Data on formation energy and density of states near the Fermi level for crystals that contain nitrogen

For each of 14 crystals that contain nitrogen, the table gives formation energy and density of states near the Fermi level. The values come from calculations with PBEsol, carried out in Quantum ESPRESSO.

```
crystal    structure  formation energy (eV/atom)  DOS within 0.2 eV of the Fermi level (states/eV per atom)
Zr2HfNbN4       Cmmm                       −1.78                                                       0.36
Zr4CN3          R-3m                       −1.73                                                       0.30
Zr4HfC2N3     I4/mmm                       −1.60                                                       0.26
Ti3Mo2N5        Immm                       −1.33                                                       0.41
ZrHfSiN3        I4mm                       −1.25                                                       0.13
TaNb4CN4        P3m1                       −1.16                                                       0.30
Hf2W2N5         C2/m                       −1.14                                                       0.21
Zr2Ti2C3N       R-3m                       −1.13                                                       0.25
Al3AsN2         Imm2                       −0.91                                                       0.14
ZrNb2RuN4      P-6m2                       −0.88                                                       0.47
Nb3InN4        Pm-3m                       −0.63                                                       0.55
CrMoN2          Pmm2                       −0.61                                                       0.62
CrMo2N3        P-6m2                       −0.59                                                       0.62
ZnCdNF          P3m1                       −0.58                                                       0.20
```

In this set, the formation energy shows no clear dependence on the density of states near the Fermi level. Among the 6 crystals that contain zirconium, the formation energy averages −1.40 eV/atom. The other crystals average −0.87 eV/atom. Zr2HfNbN4 has the lowest formation energy in the table, at −1.78 eV/atom. The highest formation energy, −0.58 eV/atom, is found for ZnCdNF. Calculations of this kind do not show whether all of these crystals can be made. Some exist only on paper.